Listed below are 13 films that contain oxygen together with their band gap and ionisation energy, as calculated with PBE0@PBE using GPAW 26.7.0. The structures were taken from an earlier relaxation with PBE.

```
crystal,crystal structure,film,band gap (eV),ionisation energy (eV)
Cs3Na6B3S2O7(100),–,"9 Å, S at the surface",3.6,4.8
CaO(110),rock salt,6.8 Å,4.4,5.3
Si2P2O(010),Cmc2_1,12.7 Å,2.5,6.0
Sn3S2O4(100),–,"7 Å, S at the surface",1.8,7.1
Li3Zn2SbO6(010),C2/m,13.7 Å,4.8,7.5
GaInO3(0001),R-3,9.5 Å,3.9,8.0
SiO2(010),Cc,13.2 Å,4.3,8.3
Li2NbBiO6(11-20),R-3,5.3 Å,3.2,8.4
LaNbO4(001),I4_1/a,8.8 Å,6.7,8.5
ZrO2(001),P2_1/c,10.6 Å,6.6,8.7
YClO(100),P4/nmm,3.9 Å,7.3,8.8
YTaO4(010),P2/c,11.1 Å,6.8,9.2
SiGeO4(001),P2_1,14.3 Å,5.3,9.9
```

Crystals with a higher ionisation energy tend to have a larger band gap as well. The trend does not hold for Li2NbBiO6(11-20) and CaO(110). Although the ionisation energy of Li2NbBiO6(11-20) is higher, at 8.4 eV compared with 5.3 eV, its band gap is smaller: 3.2 eV against 4.4 eV.